# Calculated change in volume per atom, gap between filled and empty levels, distance to the site's neighbours and substitution energy of zinc-doped crystals

Listed: 6 zinc-doped crystals, with their change in volume per atom, gap between filled and empty levels, distance to the site's neighbours and substitution energy from PBE calculations in the unnamed plane-wave code.

<table>
<tr><th>crystal</th><th>crystal structure</th><th>defect</th><th>change in volume (%)</th><th>gap between filled and empty levels (eV)</th><th>mean distance to neighbours (Å)</th><th>substitution energy (eV)</th></tr>
<tr><td>GaBO3</td><td>R-3c</td><td>Zn-doped, cell of 40 atoms</td><td>3.038</td><td>0.0</td><td>1.7962</td><td>6.108</td></tr>
<tr><td>Al2AsP</td><td>P-4m2</td><td>Zn-doped, cell of 32 atoms</td><td>−0.075</td><td>0.0</td><td>2.4077</td><td>1.450</td></tr>
<tr><td>Y3In2N5</td><td>R-3m</td><td>Zn-doped, cell of 30 atoms</td><td>−0.834</td><td>0.0</td><td>2.4002</td><td>1.290</td></tr>
<tr><td>Mg3TeS2</td><td>P3m1</td><td>Zn-doped, cell of 24 atoms</td><td>−1.141</td><td>1.3</td><td>2.5616</td><td>0.795</td></tr>
<tr><td>MgHgS2</td><td>P-4m2</td><td>Zn-doped, cell of 32 atoms</td><td>−1.795</td><td>1.2</td><td>2.3819</td><td>−1.295</td></tr>
<tr><td>Ga2HgS4</td><td>I-4</td><td>Zn-doped, cell of 35 atoms</td><td>−1.829</td><td>1.7</td><td>2.3844</td><td>−1.244</td></tr>
</table>

Change in volume per atom and gap between filled and empty levels mostly run opposite: a larger change in volume per atom usually means a smaller gap between filled and empty levels. Zn-doped Mg3TeS2 and Zn-doped MgHgS2 go against this. Zn-doped Mg3TeS2 has the larger change in volume per atom (−1.141 % against −1.795 %), yet its gap between filled and empty levels is larger: 1.3 eV against 1.2 eV. Of the crystals, 3 contain sulfur. Their mean gap between filled and empty levels is 1.4 eV, against 0.0 eV for the others.

The energies below are for neutral defects, with the pure elements as the source and sink of exchanged atoms.